## Survey of crystals of two elements with respect to minimum direct gaps

Calculations with WC in GPAW 26.7.0 were carried out for 11 crystals of two elements. The table gives the resulting minimum direct gaps. The atomic positions and cell parameters were fixed at the result of a preceding relaxation with PBEsol. Mean atomic masses are included for reference. They follow from the formula and are not outputs of the calculations.

| crystal | mean atomic mass (u) | minimum direct gap (eV) |
|---|---|---|
| Ta2O5 (I4/mmm) | 63.1 | 1.60 |
| CdS (zinc blende) | 72.2 | 1.00 |
| Nb2O5 (Pbam) | 38.0 | 2.52 |
| SiO2 (P4_12_12) | 20.0 | 5.71 |
| Si3As4 (P31c) | 54.8 | 0.25 |
| TiO2 (Pbca) | 26.6 | 2.22 |
| TiO2 (P3_221) | 26.6 | 3.50 |
| Sn3N4 (I-43d) | 58.9 | 0.35 |
| NbN (I4_1md) | 53.5 | 0.64 |
| KCl (CsCl type) | 37.3 | 5.12 |
| Nb2O5 (P2/m) | 38.0 | 2.52 |

Crystals with a larger minimum direct gap tend to have a lower mean atomic mass, although the relation is not strict. Not every pair follows the trend, however. CdS has a larger minimum direct gap than Si3As4, with 1.00 eV compared with 0.25 eV, but its mean atomic mass of 72.2 u is higher than the 54.8 u of Si3As4. The largest minimum direct gap in the table belongs to SiO2 (5.71 eV), the smallest to Si3As4 (0.25 eV).